# Sheets that contain bismuth: ionisation energy and band gap

This brief covers 17 sheets that contain bismuth. Their ionisation energy and band gap, as listed in the table, were calculated with HSE06 in VASP. The crystal structures had been relaxed beforehand with PBE+D3(BJ).

| crystal | form | ionisation energy (eV) | band gap (eV) |
|---|---|---|---|
| LiBiCl4 | 2 layers | 8.16 | 3.798 |
| BiSbI6 | 2 layers | 6.64 | 2.837 |
| Bi2Se3 | turned 180°, Se over Se | 6.08 | 1.186 |
| Bi4Te3Se3 | single layer | 5.97 | 1.441 |
| BiSb3Te2Se4 | single layer | 5.85 | 1.316 |
| Bi2Se2S | 3 layers | 5.84 | 0.815 |
| Bi4Te5Se | single layer | 5.72 | 1.389 |
| MnBi2Te2Se2 | 2 layers | 5.66 | 1.415 |
| Bi2TeSe2 | 2 layers | 5.54 | 0.861 |
| Bi2Sb2Te3Se3 | single layer | 5.52 | 1.075 |
| Bi3SbTe3Se3 | 2 layers | 5.36 | 0.689 |
| Bi2Te2Se | parallel, Te over Se | 5.29 | 0.804 |
| BiSb3Te6 | single layer | 5.25 | 1.114 |
| Bi2Te3 | turned 180°, Te over Bi | 5.23 | 0.968 |
| Bi3SbTe6 | 2 layers | 5.13 | 0.795 |
| BiSb3Te5Se | 2 layers | 4.88 | 0.598 |
| MnBi2Te4 | 2 layers | 4.81 | 0.979 |

- The band gap ranges from 0.598 eV for BiSb3Te5Se to 3.798 eV for LiBiCl4.
- Crystals with a larger band gap tend to have a higher ionisation energy as well.
- The tendency does not hold for MnBi2Te4 compared with Bi3SbTe3Se3. Although the band gap of MnBi2Te4 is larger, 0.979 eV as opposed to 0.689 eV, its ionisation energy of 4.81 eV is lower than the 5.36 eV of Bi3SbTe3Se3.
- A further exception concerns BiSb3Te6 and Bi2Se2S. BiSb3Te6 has the larger band gap (1.114 eV against 0.815 eV), yet its ionisation energy (5.25 eV) is lower than that of Bi2Se2S (5.84 eV).
- Separating the table into the 13 crystals that contain tellurium and the rest gives mean values of band gap of 1.034 eV and 2.159 eV, respectively.